For 9 oxygen vacancies, the defect formation energy, maximum shift of a host atom and outward shift of the neighbours were calculated with SevenNet-0 in SevenNet. The results follow.

```
crystal	crystal structure	defect	defect formation energy (eV)	max. shift of a host atom (Å)	mean outward shift of neighbours (Å)
ZrTi3O8	Cm	O vacancy (site 7 of 8), cell of 35 atoms	4.65	0.500	0.17
La3LuO6	Cm	O vacancy (site 5 of 6), cell of 29 atoms	6.27	0.466	0.05
LuScSi2O7	C2	O vacancy (site 4 of 4), cell of 32 atoms	6.70	0.264	-0.26
TiGeO4	Cmmm	O vacancy (next to 2 Ge and 1 Ti), cell of 23 atoms	4.33	0.233	0.06
ScTaO4	Cmmm	O vacancy (next to 1 Sc and 2 Ta), −1.6% biaxial strain in the (001) plane, cell of 23 atoms	5.48	0.209	0.18
SiPbO3	cubic perovskite	O vacancy, cell of 39 atoms	4.09	0.203	0.20
YTaO4	P2/c	O vacancy (3-fold site), cell of 23 atoms	6.94	0.145	0.02
Ba2ZrHfO6	P4/mmm	O vacancy (next to 1 Hf and 1 Zr), cell of 29 atoms	6.77	0.103	0.06
MgZnGa4O8	F-43m	O vacancy (next to 3 Ga and 1 Mg), cell of 27 atoms	6.12	0.097	-0.06
```

A larger outward shift of the neighbours generally goes with a lower defect formation energy. Compare the O vacancy in Ba2ZrHfO6 and the O vacancy in MgZnGa4O8. The outward shift of the neighbours is larger for the O vacancy in Ba2ZrHfO6 (0.06 Å) than for the O vacancy in MgZnGa4O8 (-0.06 Å), while the defect formation energy is higher for the O vacancy in Ba2ZrHfO6 (6.77 eV) than for the O vacancy in MgZnGa4O8 (6.12 eV). The highest defect formation energy in the table belongs to the O vacancy in YTaO4 (6.94 eV), the lowest to the O vacancy in SiPbO3 (4.09 eV). Defect energies are given for neutral defects, with atoms exchanged with the pure elements.